### A look at change in volume per atom and distance to the site's neighbours in point defects in crystals that contain oxygen

The following table brings together 9 point defects in crystals that contain oxygen, with change in volume per atom and distance to the site's neighbours for each, as calculated with MACE-MPA-0+D3(BJ) in the program MACE 0.3.16.

\begin{tabular}{lrrrr}
\hline
crystal & crystal structure & defect & change in volume (\%) & mean distance to neighbours (Å) \\
\hline
BaTiO3 & R3m & Rb-doped, cell of 45 atoms & -0.33 & 2.887 \\
GeSnO4 & Cmmm & Sb-doped, cell of 24 atoms & 0.96 & 2.023 \\
InHO2 & Pmn2\_1 & Zn-doped, cell of 32 atoms & -1.40 & 2.170 \\
K2CO3 & C2/c & 25\% B & 0.51 & 1.378 \\
Bi2SeO2 & I4/mmm & As-doped, cell of 25 atoms & -0.02 & 3.538 \\
Mg2ZnCdO4 & Cmmm & 12.5\% F, −2\% biaxial strain in the (110) plane & 3.14 & 2.284 \\
SnO2 & Pbcn & Br-doped, cell of 24 atoms & 7.48 & 2.501 \\
Zn5Cd2O7 & R3m & 14.3\% N & -0.24 & 1.986 \\
LiTaO3 & R3c & Zn-doped, cell of 40 atoms & 0.16 & 2.050 \\
\hline
\end{tabular}

Knowing the distance to the site's neighbours of a crystal here says little about its change in volume per atom, as the two do not follow each other in any clear way. K2CO3 with 25% B has the smallest distance to the site's neighbours in the table (1.378 Å), and As-doped Bi2SeO2 the largest (3.538 Å).